In this example we computed the ionisation energy, minimum direct gap and electron affinity of 10 films with (010) faces that contain oxygen. Every calculation used PBE+D3 and was run in CP2K. The structures used here came from an earlier relaxation with PBEsol.

```
crystal          crystal structure                    film  ionisation energy (eV)  minimum direct gap (eV)  electron affinity (eV)
SnO2(010)                     Pbca                   4.8 Å                    8.40                    2.454                     6.0
Cd2SnO4(010)                  Pbam                  14.9 Å                    5.90                    0.584                     5.3
SiGeO4(010)                     Pc                  15.3 Å                    6.74                    1.638                     5.1
MgZn3O4(010)                    Cm                   6.5 Å                    5.89                    1.850                     4.1
Si6P2N4O3(010)                   –   8 Å, P at the surface                    5.48                    1.444                     4.1
Si6As2N4O3(010)                  –  8 Å, As at the surface                    4.81                    0.807                     4.0
MgZnO2(010)                     Cm                   6.5 Å                    5.77                    2.099                     3.7
Si2N2O(010)                      –   8 Å, N at the surface                    6.57                    3.119                     3.5
Si6Sb2N4O3(010)                  –  8 Å, Sb at the surface                    4.03                    1.364                     2.7
SrCa3O4(010)                  C2/m                   8.6 Å                    3.34                    1.987                     1.4
```

Next we compared the electron affinity with the ionisation energy. Crystals with a larger electron affinity mostly had a higher ionisation energy as well, though not in every case. Not all crystals followed this. Compared with Si2N2O(010), Si6P2N4O3(010) had a larger electron affinity, 4.1 eV against 3.5 eV, and still a lower ionisation energy, 5.48 eV against 6.57 eV. The highest ionisation energy in the table belonged to SnO2(010), with 8.40 eV, and the lowest to SrCa3O4(010), with 3.34 eV.